## Gap between filled and empty levels and maximum atomic spin moment computed for a set of vanadium-doped crystals

Below are the gap between filled and empty levels and maximum atomic spin moment of 6 vanadium-doped crystals. They were calculated with CP2K, using LDA. All structures used here had been relaxed beforehand with r2SCAN.

| crystal | crystal structure | defect | gap between filled and empty levels (eV) | max. spin moment of an atom (μB) |
|---|---|---|---|---|
| AlP | zinc blende | V-doped, cell of 54 atoms | 0.373 | 2.1 |
| GaN | wurtzite | V-doped, cell of 48 atoms | 0.000 | 1.9 |
| GeSnO4 | Cmmm | V-doped, cell of 24 atoms | 0.484 | 1.1 |
| SiC | R3m | V-doped, cell of 70 atoms | 0.000 | 1.0 |
| MgSiN2 | Pna2_1 | V-doped, cell of 32 atoms | 0.151 | 1.0 |
| Ge2SiN4 | I-42d | V-doped, cell of 28 atoms | 0.378 | 1.0 |

The mean maximum atomic spin moment was 1.0 μB for the 3 crystals that contain silicon, and 1.7 μB for the rest. No clear relation between maximum atomic spin moment and gap between filled and empty levels was seen in this table.